# Calculated band gaps of crystals of space group C2

The following table gives 9 crystals of space group C2 together with their band gaps, as obtained from HSE06 calculations run in VASP. Keep in mind that a different method, r2SCAN, was used to relax the crystal structures before these calculations were done. The mean atomic mass in the table is not a calculated result. It follows directly from the chemical formula.

\begin{tabular}{lrr}
\hline
crystal & mean atomic mass (u) & band gap (eV) \\
\hline
LaScSi2O7 & 32.00 & 6.6 \\
LuScTi2O7 & 38.88 & 5.4 \\
TiSn2O6 & 42.36 & 4.5 \\
Y2Sc4AlIn3N10 & 43.46 & 2.3 \\
Y3Sc3Ta2O14 & 44.89 & 5.1 \\
Ge4PbO9 & 45.84 & 5.3 \\
Cd4Ge3SnAs8 & 86.60 & 0.4 \\
W2Mo4Si3 & 92.86 & 0.0 \\
Cd4Sb6ICl & 111.88 & 1.5 \\
\hline
\end{tabular}

If you sort the table by mean atomic mass, you will find that a higher mean atomic mass generally means a smaller band gap. Not every pair follows this pattern. Compare Ge4PbO9 and TiSn2O6: Ge4PbO9 has the higher mean atomic mass, 45.84 u to 42.36 u, and still its band gap, 5.3 eV, is larger than the 4.5 eV of TiSn2O6.